### Point defects in crystals that contain platinum and their calculated defect formation energy, density of states near the Fermi level, maximum shift of a host atom and outward shift of the neighbours

Calculations with r2SCAN in the unnamed plane-wave code supply the defect formation energy, density of states near the Fermi level, maximum shift of a host atom and outward shift of the neighbours of 10 point defects in crystals that contain platinum, and these values make up the table below.

\begin{tabular}{lrrrrrr}
\hline
crystal & crystal structure & defect & defect formation energy (eV) & DOS within 0.4 eV of the Fermi level (states/eV per atom) & max. shift of a host atom (Å) & mean outward shift of neighbours (Å) \\
\hline
NbPt2Si3 & Pmc2\_1 & Pt vacancy (10-fold site), cell of 23 atoms & 2.574 & 0.34 & 0.2 & -0.1 \\
TiPt & Pmma & Pt-on-Ti antisite, cell of 32 atoms & 2.281 & 0.82 & 0.1 & 0.0 \\
Pd5PtSi2Ge & Pm & Ge-on-Pd antisite (site 5 of 5), cell of 27 atoms & 2.325 & 0.24 & 0.2 & 0.0 \\
Ni2Pt2SiGe3 & Pm & Ge-on-Ni antisite (next to 4 Ge, 4 Pt and 2 Si), cell of 32 atoms & 2.578 & 0.34 & 0.4 & 0.1 \\
Co3PtSi3Ge & R3 & Co-on-Pt antisite, cell of 32 atoms & -0.551 & 0.34 & 0.1 & -0.1 \\
Pt3IrSi4 & Pm & Si-on-Pt antisite (site 3 of 3), cell of 32 atoms & 3.365 & 0.23 & 0.1 & 0.0 \\
Pt2SiGe & P2\_1/m & Si-on-Pt antisite (site 2 of 2), cell of 32 atoms & 2.846 & 0.27 & 0.3 & 0.0 \\
Ga7Pt3 & Im-3m & Pt vacancy, cell of 39 atoms & 2.632 & 0.22 & 0.2 & -0.1 \\
Pt4Os & R-3m & Pt vacancy (next to 12 Pt), cell of 34 atoms & 0.909 & 1.08 & 0.1 & 0.0 \\
ZrPt3Si4 & Pm & Pt-on-Si antisite (site 4 of 4), cell of 32 atoms & -0.110 & 0.37 & 0.4 & 0.1 \\
\hline
\end{tabular}

The defect formation energy is highest for the Si-on-Pt antisite in Pt3IrSi4, which reaches 3.365 eV, and lowest for the Co-on-Pt antisite in Co3PtSi3Ge, which has -0.551 eV. On the whole, crystals with a higher density of states near the Fermi level have a lower defect formation energy. Consider, as a counterexample, the Pt-on-Ti antisite in TiPt and the Co-on-Pt antisite in Co3PtSi3Ge. The density of states near the Fermi level is 0.82 states/eV per atom for the Pt-on-Ti antisite in TiPt and 0.34 states/eV per atom for the Co-on-Pt antisite in Co3PtSi3Ge, whereas the defect formation energy is 2.281 eV and -0.551 eV, so the defect formation energy of the Pt-on-Ti antisite in TiPt is higher despite its higher density of states near the Fermi level.

The energies quoted are those of neutral defects, for atoms exchanged with the pure elements.